This table covers 19 films with (110) faces that contain phosphorus. For each it gives band gap and electron affinity, as calculated with PBEsol using VASP 6.6.1.

```json
[
  {"crystal": "In5Sb2P3(110)", "crystal structure": "–", "film": "10 Å, Sb at the surface", "band gap (eV)": 0.245, "electron affinity (eV)": 4.014},
  {"crystal": "Li4PC2N3(110)", "crystal structure": "Amm2", "film": "8.0 Å", "band gap (eV)": 3.030, "electron affinity (eV)": 1.887},
  {"crystal": "Ga2SbP(110)", "crystal structure": "–", "film": "9 Å, P at the surface", "band gap (eV)": 0.345, "electron affinity (eV)": 4.525},
  {"crystal": "Si4PN3O2(110)", "crystal structure": "–", "film": "9 Å, P at the surface", "band gap (eV)": 1.910, "electron affinity (eV)": 3.907},
  {"crystal": "ZnSiP2(110)", "crystal structure": "I-42d", "film": "5.7 Å", "band gap (eV)": 0.206, "electron affinity (eV)": 5.305},
  {"crystal": "Be5Sn5As4P6(110)", "crystal structure": "–", "film": "10 Å, As at the surface", "band gap (eV)": 0.222, "electron affinity (eV)": 4.698},
  {"crystal": "BeSnP2(110)", "crystal structure": "I-42d", "film": "9.5 Å", "band gap (eV)": 0.386, "electron affinity (eV)": 4.850},
  {"crystal": "In2PN(110)", "crystal structure": "Pmc2_1", "film": "16.6 Å", "band gap (eV)": 0.369, "electron affinity (eV)": 4.820},
  {"crystal": "GaInP2(110)", "crystal structure": "Pmn2_1", "film": "10.7 Å", "band gap (eV)": 1.166, "electron affinity (eV)": 3.543},
  {"crystal": "CdSnP2(110)", "crystal structure": "I-42d", "film": "4.2 Å", "band gap (eV)": 1.321, "electron affinity (eV)": 4.226},
  {"crystal": "ZnSnP2(110)", "crystal structure": "I-42d", "film": "8.0 Å", "band gap (eV)": 0.628, "electron affinity (eV)": 4.534},
  {"crystal": "Al3Sb2P(110)", "crystal structure": "–", "film": "13 Å, P at the surface", "band gap (eV)": 0.519, "electron affinity (eV)": 4.422},
  {"crystal": "InP(110)", "crystal structure": "zinc blende", "film": "16.7 Å", "band gap (eV)": 0.975, "electron affinity (eV)": 4.198},
  {"crystal": "YInP2(110)", "crystal structure": "–", "film": "8 Å, Y at the surface", "band gap (eV)": 0.510, "electron affinity (eV)": 3.945},
  {"crystal": "GaAlP2(110)", "crystal structure": "I-42d", "film": "9.6 Å", "band gap (eV)": 0.889, "electron affinity (eV)": 4.638},
  {"crystal": "AlP(110)", "crystal structure": "zinc blende", "film": "11.6 Å", "band gap (eV)": 1.133, "electron affinity (eV)": 4.596},
  {"crystal": "LiZn2CuP2(110)", "crystal structure": "–", "film": "8 Å, Cu at the surface", "band gap (eV)": 0.603, "electron affinity (eV)": 3.952},
  {"crystal": "Al2AsP(110)", "crystal structure": "–", "film": "8 Å, P at the surface", "band gap (eV)": 1.127, "electron affinity (eV)": 4.416},
  {"crystal": "Ga2AsP(110)", "crystal structure": "I-42d", "film": "5.9 Å", "band gap (eV)": 0.204, "electron affinity (eV)": 4.976}
]
```

The electron affinity ranges from 1.887 eV for Li4PC2N3(110) to 5.305 eV for ZnSiP2(110). Crystals with a larger electron affinity mostly have a smaller band gap.

An exception is GaAlP2(110). It has a larger electron affinity than In5Sb2P3(110) (4.638 eV and 4.014 eV), yet a larger band gap (0.889 eV and 0.245 eV). AlP(110) and YInP2(110) break the tendency too. AlP(110) has the larger electron affinity, 4.596 eV against 3.945 eV. Yet its band gap is larger: 1.133 eV against 0.510 eV.